## Data on crystals of space group C222_1 that contain oxygen: band gaps

This table gives band gaps for 6 crystals of space group C222_1 that contain oxygen. They were computed in VASP 6.6.1 at the HSE06 level. Before these calculations, all structures had been relaxed with PBE. The column of mean atomic mass is derived from the formula alone and involves no calculation.

\begin{tabular}{lrr}
\hline
crystal & mean atomic mass (u) & band gap (eV) \\
\hline
SiCO4 & 17 & 8.375 \\
Li2AlGaO4 & 22 & 5.564 \\
GeO2 & 35 & 4.981 \\
SnSiO4 & 35 & 4.746 \\
Li2GaInO4 & 33 & 3.870 \\
BaTiO3 & 47 & 3.625 \\
\hline
\end{tabular}

The band gap is largest for SiCO4 (8.375 eV) and smallest for BaTiO3 (3.625 eV). A higher mean atomic mass is, as a rule, accompanied by a smaller band gap. GeO2 and Li2GaInO4 go against this tendency. The mean atomic mass of GeO2 is higher (35 u against 33 u), yet its band gap is larger: 4.981 eV against 3.870 eV.